Using VASP 6.6.1, I obtained the maximum atomic spin moments of 14 crystals that contain nickel at the revTPSS level. These calculated values are listed in the table. I took the crystal structures from earlier relaxations performed with PBE. I obtained the mean atomic mass from the chemical formula alone, not from the calculations.

```
crystal      structure  mean atomic mass (u)  max. spin moment of an atom (μB)
KNiP3O9             R3                    24                             1.689
FeNiO2          P4/mmm                    37                             3.752
FeNi3O4          Pm-3m                    37                             3.806
VCo2NiSi2       Pmc2_1                    47                             0.963
AlCoNi            P3m1                    48                             1.323
CoNiSi            P3m1                    49                             0.559
SrCeNiO4          I4mm                    50                             1.198
Fe3Ni2          P4/mmm                    57                             2.684
MnCo4Ni3         P-4m2                    58                             3.124
Co3Ni4Cu          P2/m                    59                             1.773
Co2NiAg           P4mm                    71                             1.770
Ni9PdPt2        P4/mmm                    85                             0.753
NiCu3Pt2         P-3m1                   107                             0.790
Co2Ni2PdPt3       Pmm2                   116                             2.004
```

At 3.806 μB, the maximum atomic spin moment of FeNi3O4 is the largest in the table. The smallest maximum atomic spin moment, 0.559 μB, belongs to CoNiSi. The maximum atomic spin moment and the mean atomic mass show no consistent relation across these crystals. Averaged over the 3 crystals that contain iron, the maximum atomic spin moment is 3.414 μB. For the other crystals the mean is 1.450 μB.